Here we look at 8 crystals that contain silicon. Their maximum zone-centre phonon frequency without LO shift, density, shear modulus and elastic constant C33, given in the table, come from calculations with PBEsol carried out in VASP 6.6.1.

| crystal | structure | max. phonon at Γ, no LO shift (cm⁻¹) | density (g/cm³) | shear modulus (GPa) | C33 (GPa) |
|---|---|---|---|---|---|
| TiSiO4 | I-4m2 | 797.57 | 3.849 | 93.99 | 310 |
| WMoSi2Ge2 | P4/mmm | 420.40 | 9.448 | 169.80 | 450 |
| Mg4SiSnO8 | P3m1 | 892.14 | 3.912 | 40.16 | 304 |
| Si4GeSn | I-4m2 | 461.73 | 3.725 | 50.28 | 128 |
| Cd4SiGeO8 | P3m1 | 879.92 | 5.940 | 27.65 | 242 |
| NbSiBi | P4/nmm | 364.38 | 9.561 | 88.52 | 194 |
| TaNiSi4 | R-3m | 415.00 | 6.653 | 73.35 | 336 |
| SiSe2 | I-42d | 442.87 | 4.048 | 15.33 | 38 |

- The elastic constant C33 is highest for WMoSi2Ge2, at 450 GPa, and lowest for SiSe2, at 38 GPa.
- Broadly speaking, the crystals with a higher shear modulus are also those with a higher elastic constant C33, though the link is a tendency rather than a rule.
- One exception is Si4GeSn compared with Cd4SiGeO8. Its shear modulus of 50.28 GPa exceeds the 27.65 GPa of Cd4SiGeO8, while its elastic constant C33 of 128 GPa is lower than the 242 GPa of Cd4SiGeO8.